Using FLEUR at the PBEsol level, we calculated the density of states near the Fermi level, maximum atomic spin moment and Fermi velocity of 18 crystals that contain cobalt. The values are listed below.

```
crystal             DOS within 0.2 eV of the Fermi level (states/eV per atom)  max. spin moment of an atom (μB)  mean Fermi velocity (×10⁵ m/s)
Nb2CoRu (P4/mmm)                                                         1.12                               1.2                           2.825
Co2Ag (P4/mmm)                                                           1.74                               1.9                           2.308
FeCo2Ni (P3m1)                                                           0.90                               2.3                           3.065
FeCoO2 (P4/mmm)                                                          0.86                               3.6                           1.446
Co3Pt (Cu3Au type)                                                       1.20                               1.8                           3.321
HfCo3 (Cu3Au type)                                                       1.23                               1.0                           2.409
TiCo (P4/nmm)                                                            1.16                               1.0                           2.085
CoCuAg2 (P4/mmm)                                                         0.86                               1.8                           3.263
AlCoCu2 (R3m)                                                            0.69                               1.0                           3.158
InCo2Ge (Heusler)                                                        0.45                               0.7                           4.540
Fe2CoPt (P-6m2)                                                          1.08                               2.7                           2.536
CoAg2Sn (F-43m)                                                          0.72                               0.9                           4.310
FeCoNi (P3m1)                                                            1.27                               2.3                           2.435
CoIr (R-3m)                                                              1.37                               1.3                           4.009
Co3Ag (Pmmm)                                                             1.10                               1.7                           2.746
Sc2GaCo (P4/mmm)                                                         0.53                               0.7                           3.958
CoNiRu2 (Pmmm)                                                           1.26                               0.9                           3.567
In2CoNi (P4/mmm)                                                         0.51                               0.7                           4.984
```

On the whole, the Fermi velocity is lower where the maximum atomic spin moment is larger. FeCo2Ni and TiCo go against this tendency. The maximum atomic spin moment is larger for FeCo2Ni (2.3 μB) than for TiCo (1.0 μB), whereas the Fermi velocity of FeCo2Ni, 3.065 ×10⁵ m/s, is higher than that of TiCo, 2.085 ×10⁵ m/s.

The same is true of Co3Pt and HfCo3. With a maximum atomic spin moment of 1.8 μB, Co3Pt sits above HfCo3 at 1.0 μB, yet the Fermi velocity of Co3Pt (3.321 ×10⁵ m/s) is higher than that of HfCo3 (2.409 ×10⁵ m/s). The 4 crystals that contain iron have a mean maximum atomic spin moment of 2.7 μB, compared with 1.2 μB for the others.